Calculation record: mean nearest-neighbour distance and elastic constant C12 of crystals that contain copper

The following table holds the mean nearest-neighbour distance and elastic constant C12 of 9 crystals that contain copper. The values come from calculations in SevenNet with SevenNet-l3i5.

```
crystal     structure  mean nearest-neighbour distance (Å)  C12 (GPa)
CuBi2O6      P4_2/mnm                                2.074     100.71
InCuF4           R-3m                                2.222      67.90
Cu2SeO           R-3m                                2.272     142.02
ZnCu2GeSe4        I-4                                2.430      50.18
Ni2CuSn3         R-3c                                2.536     104.95
GaCu2Bi         P-6m2                                2.550      77.70
CaCuSe2        P4/mmm                                2.605      65.15
CuAg2Sn3         R-3c                                2.755      74.06
NbCu             R-3m                                2.790     124.68
```

The table shows no clear relation between the mean nearest-neighbour distance and the elastic constant C12. In the table, the elastic constant C12 of Cu2SeO (142.02 GPa) is the highest, and that of ZnCu2GeSe4 (50.18 GPa) the lowest.